This brief covers 7 crystals of space group Cmmm. Their shear modulus, maximum zone-centre phonon frequency without LO shift, volume per atom and bulk modulus, as listed in the table, were calculated with PBE in VASP 6.6.1.

```
crystal	shear modulus (GPa)	max. phonon at Γ, no LO shift (cm⁻¹)	volume per atom (Å³)	bulk modulus (GPa)
TiMo	43.27	229.34	15.943	176
Ni3Pd	82.07	279.87	12.149	184
TiNbAl6	97.50	374.61	15.973	117
MgZnF4	41.05	491.25	11.772	96
Mg3HgO4	55.53	545.48	11.112	139
SiGeSn2O8	110.09	774.19	10.673	204
HfSi2SnO8	126.34	827.85	10.293	231
```

In terms of volume per atom, TiNbAl6 (15.973 Å³) and HfSi2SnO8 (10.293 Å³) mark the two ends of the range. Crystals with a larger volume per atom tend to have a lower maximum zone-centre phonon frequency without LO shift. The tendency does not hold for TiNbAl6 and TiMo. Although TiNbAl6 has a larger volume per atom (15.973 Å³, against 15.943 Å³ for TiMo), its maximum zone-centre phonon frequency without LO shift of 374.61 cm⁻¹ is higher than the 229.34 cm⁻¹ of TiMo. For the 3 crystals that contain oxygen, the volume per atom averages 10.693 Å³. The remaining crystals average 13.959 Å³.